In the following table I have gathered the band gap and maximum atomic spin moment of 13 crystals that contain oxygen, which were obtained from PBE0 calculations carried out in the unnamed code. The geometries were not relaxed as part of these calculations, but had been relaxed beforehand with PBE. Unlike the other columns, the mean atomic mass was not calculated but taken from the formula of each crystal.

```
crystal,band gap (eV),mean atomic mass (u),max. spin moment of an atom (μB)
Gd2O3 (Ia-3),5.674,72,6.882
MnO (R-3m),3.623,35,4.256
FeAgC2O6 (R-3),3.150,28,4.123
FeCuC2O6 (R-3),1.305,24,4.055
HfZnFe2O6 (R3),4.402,45,3.967
MgCoO2 (Pmn2_1),3.407,29,2.518
LaCrO3 (Pnma),4.395,48,2.448
Sr2NiWO6 (I4/m),4.677,51,1.738
Sr2NiTeO6 (I4/m),3.979,46,1.734
Sr2NiMoO6 (I4/m),3.799,43,1.728
Li2CuW2O8 (P-1),4.219,44,0.765
Li2CuWMoO8 (P1),4.088,37,0.760
Li2CuMo2O8 (P-1),3.977,31,0.754
```

- Comparing the maximum atomic spin moment with the band gap, no clear relation between the two can be seen for these crystals.
- If the table is split into the 3 crystals that contain lithium and the others, the mean maximum atomic spin moment is 0.760 μB for the first group and 3.345 μB for the second.
- Of all the crystals in the table, Gd2O3 has the largest maximum atomic spin moment at 6.882 μB, while Li2CuMo2O8 has the smallest maximum atomic spin moment at 0.754 μB.
- A useful comparison is between FeAgC2O6 and FeCuC2O6: their maximum atomic spin moment is very similar at 4.123 μB and 4.055 μB, while their band gap is clearly different at 3.150 eV and 1.305 eV.